Volume per atom and density of states near the Fermi level of crystals that contain titanium

For 11 crystals that contain titanium, the table gives the volume per atom and density of states near the Fermi level as calculated with MS2 using VASP 6.6.1. The mean atomic mass is not a calculated result but follows from the formula.

```json
[
  {"crystal": "TiAl", "structure": "P4/mmm", "volume per atom (Å³)": 16.018, "DOS within 0.2 eV of the Fermi level (states/eV per atom)": 0.811, "mean atomic mass (u)": 37.4},
  {"crystal": "Ti2TaPdSi4", "structure": "Pmmm", "volume per atom (Å³)": 14.582, "DOS within 0.2 eV of the Fermi level (states/eV per atom)": 0.685, "mean atomic mass (u)": 61.9},
  {"crystal": "Ti3Pd5", "structure": "P4/mmm", "volume per atom (Å³)": 15.166, "DOS within 0.2 eV of the Fermi level (states/eV per atom)": 0.606, "mean atomic mass (u)": 84.5},
  {"crystal": "TiCu", "structure": "P4/nmm", "volume per atom (Å³)": 13.953, "DOS within 0.2 eV of the Fermi level (states/eV per atom)": 0.603, "mean atomic mass (u)": 55.7},
  {"crystal": "Ti2TaRuSi4", "structure": "Pmmm", "volume per atom (Å³)": 14.368, "DOS within 0.2 eV of the Fermi level (states/eV per atom)": 0.540, "mean atomic mass (u)": 61.3},
  {"crystal": "Ti2NbMoSi4", "structure": "Pmm2", "volume per atom (Å³)": 14.892, "DOS within 0.2 eV of the Fermi level (states/eV per atom)": 0.464, "mean atomic mass (u)": 49.6},
  {"crystal": "TiV2Si2C5", "structure": "R3m", "volume per atom (Å³)": 11.323, "DOS within 0.2 eV of the Fermi level (states/eV per atom)": 0.414, "mean atomic mass (u)": 26.6},
  {"crystal": "Ti2AlC", "structure": "P6_3/mmc", "volume per atom (Å³)": 13.806, "DOS within 0.2 eV of the Fermi level (states/eV per atom)": 0.355, "mean atomic mass (u)": 33.7},
  {"crystal": "TiTa3C4", "structure": "Cmmm", "volume per atom (Å³)": 10.790, "DOS within 0.2 eV of the Fermi level (states/eV per atom)": 0.305, "mean atomic mass (u)": 79.8},
  {"crystal": "TiNbPb2O6", "structure": "Pmm2", "volume per atom (Å³)": 12.934, "DOS within 0.2 eV of the Fermi level (states/eV per atom)": 0.266, "mean atomic mass (u)": 65.1},
  {"crystal": "Ti4C3N", "structure": "Pm-3m", "volume per atom (Å³)": 9.939, "DOS within 0.2 eV of the Fermi level (states/eV per atom)": 0.204, "mean atomic mass (u)": 30.2}
]
```

The density of states near the Fermi level ranges from 0.204 states/eV per atom for Ti4C3N to 0.811 states/eV per atom for TiAl. Crystals with a larger volume per atom tend to have a higher density of states near the Fermi level, though not in every case.

Ti2NbMoSi4 runs against this: its volume per atom is larger than that of TiCu (14.892 Å³ against 13.953 Å³), yet its density of states near the Fermi level is lower (0.464 states/eV per atom against 0.603 states/eV per atom). Crystals that contain carbon, 4 in number, average 0.320 states/eV per atom in density of states near the Fermi level. The remaining ones average 0.568 states/eV per atom.